**Outward shift of the neighbours and density of states near the Fermi level across point defects in crystals that contain nitrogen**

The table collects r2SCAN results from the unnamed code for the outward shift of the neighbours and density of states near the Fermi level of 16 point defects in crystals that contain nitrogen.

| crystal | crystal structure | defect | mean outward shift of neighbours (Å) | DOS within 0.4 eV of the Fermi level (states/eV per atom) |
|---|---|---|---|---|
| In2AsN | R3m | In vacancy (3-fold site), cell of 51 atoms | 0.59 | 0.2 |
| ScN | rock salt | Sc vacancy, cell of 31 atoms | 0.13 | 0.3 |
| Zr2CN | P4/mmm | Zr vacancy (next to 4 C and 2 N), cell of 31 atoms | 0.10 | 0.2 |
| Sc3TiN4 | Pm-3m | Sc vacancy, cell of 31 atoms | 0.08 | 0.1 |
| TiNb3N4 | P-6m2 | Nb vacancy (site 1 of 2), cell of 31 atoms | 0.08 | 0.4 |
| WN | wurtzite | W vacancy, cell of 35 atoms | 0.07 | 0.5 |
| HfN | rock salt | Hf vacancy, cell of 31 atoms | 0.06 | 0.3 |
| Ca6SiBiN2 | Fm-3m | Bi-on-Si antisite, cell of 40 atoms | 0.05 | 0.4 |
| Zr2Hf3N5 | R-3m | N vacancy (next to 3 Hf and 3 Zr), cell of 29 atoms | 0.04 | 0.3 |
| Ti3Nb2CN4 | Cm | Nb vacancy (next to 2 C and 4 N), cell of 29 atoms | 0.04 | 0.3 |
| ZrHfTi4N6 | C2/m | Hf-on-Ti antisite (site 1 of 2), cell of 24 atoms | 0.03 | 0.4 |
| Zr2Hf2TiN5 | R3m | Hf-on-Ti antisite, cell of 40 atoms | 0.03 | 0.3 |
| ScHf6N8 | Fm-3m | Sc-on-Hf antisite, cell of 30 atoms | 0.02 | 0.1 |
| Zr3HfCN3 | Pmmm | N-on-C antisite, cell of 32 atoms | 0.02 | 0.3 |
| Ta2Nb3N5 | P-6m2 | N vacancy (site 1 of 3), cell of 39 atoms | 0.01 | 0.2 |
| HfNbCN | R3m | Hf-on-Nb antisite, cell of 28 atoms | 0.00 | 0.3 |

Knowing the outward shift of the neighbours of a crystal here says little about its density of states near the Fermi level.